Effective hole mass, minimum direct gap and formation energy across crystals that contain iodine

Below are effective hole mass, minimum direct gap and formation energy of 9 crystals that contain iodine. None of the values is measured. They were computed in VASP with PBEsol. Mean atomic mass comes from the chemical formula, not from the calculations.

```json
[
  {"crystal": "Ca2PI (R-3m)", "mean atomic mass (u)": 60, "hole mass (mₑ)": 0.64, "minimum direct gap (eV)": 1.755, "formation energy (eV/atom)": -1.5091},
  {"crystal": "K2SI3Br3 (R3m)", "mean atomic mass (u)": 81, "hole mass (mₑ)": 0.78, "minimum direct gap (eV)": 0.890, "formation energy (eV/atom)": -0.8560},
  {"crystal": "Rb5PI2 (P4/mmm)", "mean atomic mass (u)": 89, "hole mass (mₑ)": 1.91, "minimum direct gap (eV)": 0.771, "formation energy (eV/atom)": -0.7436},
  {"crystal": "K2LiSbI6 (Fm-3m)", "mean atomic mass (u)": 97, "hole mass (mₑ)": 0.73, "minimum direct gap (eV)": 2.123, "formation energy (eV/atom)": -1.0912},
  {"crystal": "Rb2SnPbIBr5 (Pmmm)", "mean atomic mass (u)": 102, "hole mass (mₑ)": 0.07, "minimum direct gap (eV)": 0.604, "formation energy (eV/atom)": -1.2660},
  {"crystal": "Mg2AlTlI8 (Cmmm)", "mean atomic mass (u)": 108, "hole mass (mₑ)": 0.47, "minimum direct gap (eV)": 1.006, "formation energy (eV/atom)": -0.9029},
  {"crystal": "LiTlI2 (P4/mmm)", "mean atomic mass (u)": 116, "hole mass (mₑ)": 0.49, "minimum direct gap (eV)": 1.860, "formation energy (eV/atom)": -0.9055},
  {"crystal": "Ag2PbAsI (P3m1)", "mean atomic mass (u)": 125, "hole mass (mₑ)": 0.24, "minimum direct gap (eV)": 0.551, "formation energy (eV/atom)": -0.1133},
  {"crystal": "Tl2SnPbI6 (P4/mmm)", "mean atomic mass (u)": 150, "hole mass (mₑ)": 0.04, "minimum direct gap (eV)": 0.443, "formation energy (eV/atom)": -0.5999}
]
```

The minimum direct gap spans from 0.443 eV for Tl2SnPbI6 to 2.123 eV for K2LiSbI6. Sorting by minimum direct gap roughly reverses the order by formation energy. The crystals with a larger minimum direct gap mostly show a lower formation energy. Compare Mg2AlTlI8 with Rb2SnPbIBr5. The minimum direct gap of Mg2AlTlI8 is larger, at 1.006 eV against 0.604 eV. The formation energy of Mg2AlTlI8 is higher, at -0.9029 eV/atom against -1.2660 eV/atom. This breaks the trend. The 3 crystals that contain lead have a mean minimum direct gap of 0.533 eV. The others average 1.401 eV.

The results do not establish that every crystal can be made. Some exist only on paper.